For 9 crystals of space group R32 that contain nitrogen we tabulate the lattice parameter a, density and formation energy. These are computed results, obtained with r2SCAN using GPAW 26.7.0. The mean atomic mass in the table is not a calculated result. It follows directly from the chemical formula.

| crystal | a (Å) | density (g/cm³) | formation energy (eV/atom) | mean atomic mass (u) |
|---|---|---|---|---|
| TaW2N3 | 5.001 | 15.757 | −0.551 | 98.4 |
| Ta2MoN3 | 5.062 | 13.104 | −1.023 | 83.3 |
| Ta2NbN3 | 5.096 | 12.733 | −1.333 | 82.8 |
| TaMo2N3 | 5.017 | 11.119 | −0.718 | 69.1 |
| TaNb2N3 | 5.103 | 10.465 | −1.342 | 68.1 |
| HfNb5N6 | 5.183 | 9.340 | −1.406 | 60.6 |
| ZrNb5N6 | 5.194 | 8.183 | −1.412 | 53.3 |
| Ti2TaN3 | 5.042 | 8.734 | −1.462 | 53.1 |
| TiNb5N6 | 5.130 | 7.911 | −1.407 | 49.7 |

The formation energy and the mean atomic mass tend to rise together: a higher formation energy mostly goes with a higher mean atomic mass. The trend does not hold for TaMo2N3 and Ta2MoN3. Although the formation energy of TaMo2N3 is higher (−0.718 eV/atom against −1.023 eV/atom), its mean atomic mass of 69.1 u is lower than the 83.3 u of Ta2MoN3.

If we separate out the 5 crystals that contain niobium, their mean formation energy comes to −1.380 eV/atom, compared with −0.939 eV/atom for the rest. Of the crystals listed, TaW2N3 has the highest formation energy (−0.551 eV/atom) and Ti2TaN3 the lowest (−1.462 eV/atom). Down the group the formation energy does not move monotonically: TiNb5N6 −1.407 eV/atom, ZrNb5N6 −1.412 eV/atom, HfNb5N6 −1.406 eV/atom.